# Crystals of space group Cmc2_1, calculated band gaps

For 13 crystals of space group Cmc2_1, the band gaps below were calculated with HSE06@PBE using GPAW 26.7.0. All calculations use structures relaxed earlier with r2SCAN. The mean atomic mass is not calculated but follows from the formula.

\begin{tabular}{lrr}
\hline
crystal & mean atomic mass (u) & band gap (eV) \\
\hline
Zn2CdS3 & 56.56 & 2.84 \\
LaY2AlO6 & 43.97 & 6.21 \\
RbKS3 & 44.15 & 2.39 \\
MgZnCdO3 & 41.68 & 2.43 \\
Ba2YInSe5 & 97.03 & 2.00 \\
Zn3Se2S & 64.36 & 2.66 \\
Zn2CdO3 & 48.53 & 1.87 \\
RbKTe3 & 101.47 & 1.08 \\
Zr3N2O3 & 43.71 & 4.29 \\
In4CO4 & 59.48 & 2.25 \\
Li2SiO3 & 14.99 & 7.17 \\
BaZnF4 & 46.45 & 7.14 \\
RbKSe3 & 72.30 & 1.50 \\
\hline
\end{tabular}

Mean atomic mass and band gap tend to run opposite ways: a higher mean atomic mass mostly means a smaller band gap. BaZnF4 is an exception: its mean atomic mass is higher than that of MgZnCdO3 (46.45 u against 41.68 u), yet its band gap is larger (7.14 eV against 2.43 eV). With almost equal mean atomic mass, 43.97 u for LaY2AlO6 and 44.15 u for RbKS3, the two differ clearly in band gap: 6.21 eV against 2.39 eV. The 3 crystals that contain rubidium have a mean band gap of 1.66 eV, the others one of 3.89 eV. The band gap drops steadily as one element is replaced by the next heavier member of its group (RbKS3 2.39 eV, RbKSe3 1.50 eV, RbKTe3 1.08 eV).

Some of these crystals exist only on paper, and calculations of this kind do not show whether all of them can be made.